Computed formation energy, volume per atom, lattice parameter c and density for a set of crystals of space group P6/mmm that contain hydrogen

This table gives calculated formation energy, volume per atom, lattice parameter c and density for 7 crystals of space group P6/mmm that contain hydrogen. The method is r2SCAN, and the program is the unnamed code.

| crystal | formation energy (eV/atom) | volume per atom (Å³) | c (Å) | density (g/cm³) |
|---|---|---|---|---|
| ThV2H2 | 0.05 | 12.715 | 3.893 | 8.774 |
| ThFe2H2 | -0.08 | 12.172 | 3.863 | 9.434 |
| ThCo2H2 | -0.16 | 11.080 | 3.665 | 10.548 |
| ThCu2H2 | -0.28 | 12.259 | 3.942 | 9.783 |
| ThNi2H2 | -0.39 | 11.303 | 3.499 | 10.326 |
| ThPd2H2 | -0.56 | 13.567 | 3.606 | 10.939 |
| LaH2F | -1.80 | 17.606 | 4.654 | 3.771 |

As a rule, though not without exceptions, a higher density goes with a smaller lattice parameter c in this table. The tendency does not hold for ThCo2H2 and ThNi2H2. The density of ThCo2H2 is higher (10.548 g/cm³ against 10.326 g/cm³), but its lattice parameter c is larger (3.665 Å against 3.499 Å). The highest density belongs to ThPd2H2 (10.939 g/cm³), the lowest density to LaH2F (3.771 g/cm³).